## Crystals of space group C2/c and their formation energy, volume per atom and band gap

Listed here are 9 crystals of space group C2/c together with their formation energy, volume per atom and band gap. The calculations used PBE as implemented in ABINIT 10.8.3. Since PBE usually gives slightly larger volumes than measured, its densities are slightly too low.

| crystal | formation energy (eV/atom) | volume per atom (Å³) | band gap (eV) |
|---|---|---|---|
| NaSbO2 | -1.439 | 16.28 | 1.492 |
| NaBiO2 | -1.319 | 16.07 | 1.150 |
| LiBiO3 | -1.115 | 14.25 | 0.933 |
| YNbO4 | -3.152 | 12.60 | 3.693 |
| YTaO4 | -3.248 | 12.53 | 4.093 |
| LiNbO3 | -2.533 | 12.38 | 3.621 |
| LiTaO3 | -2.666 | 12.35 | 4.276 |
| NaInSi2O6 | -2.351 | 12.11 | 3.507 |
| NaAlSi2O6 | -2.715 | 10.40 | 5.267 |

The volume per atom is largest for NaSbO2 and smallest for NaAlSi2O6, at 16.28 Å³ and 10.40 Å³ respectively. On the whole, band gap runs against volume per atom: where the volume per atom is larger, the band gap tends to be smaller. Compare YTaO4 with NaInSi2O6. YTaO4 has the larger volume per atom, 12.53 Å³ against 12.11 Å³, and still its band gap of 4.093 eV is larger than the 3.507 eV of NaInSi2O6.